Calculated with r2SCAN+D3(BJ) in VASP, the band gap, formation energy and mean nearest-neighbour distance of 9 crystals that contain indium are collected in the table below.

\begin{tabular}{lrrrr}
\hline
crystal & structure & band gap (eV) & formation energy (eV/atom) & mean nearest-neighbour distance (Å) \\
\hline
GaIn3Se4 & P3m1 & 0.8 & -0.65 & 2.5996 \\
GaInS2 & P4/mmm & 0.0 & -0.54 & 2.7021 \\
In3B5N8 & P3m1 & 0.0 & 0.08 & 1.8026 \\
GaInTeSe2 & P3m1 & 0.0 & -0.45 & 2.7063 \\
Ga2In2SeS3 & Cm & 1.4 & -0.73 & 2.3866 \\
GaIn3S4 & Cm & 1.3 & -0.74 & 2.4455 \\
Al5In3Se8 & Cm & 1.5 & -0.77 & 2.4611 \\
In2Bi2Te5S & Pm & 0.4 & -0.36 & 2.8875 \\
In5BiSe9 & Cm & 1.0 & -0.63 & 2.6892 \\
\hline
\end{tabular}

Of all entries, In3B5N8 has the highest formation energy at 0.08 eV/atom, while Al5In3Se8 has the lowest at −0.77 eV/atom. Formation energy and band gap tend to move in opposite directions here, with some exceptions. One exception: In2Bi2Te5S has the higher formation energy (−0.36 eV/atom against −0.54 eV/atom for GaInS2), yet its band gap (0.4 eV) is larger than that of GaInS2 (0.0 eV). Of the crystals in the table, 5 contain selenium. Their mean formation energy is −0.65 eV/atom, compared with −0.39 eV/atom for the remainder.

These results say nothing about whether each crystal can be made. Several of the candidates exist only on paper.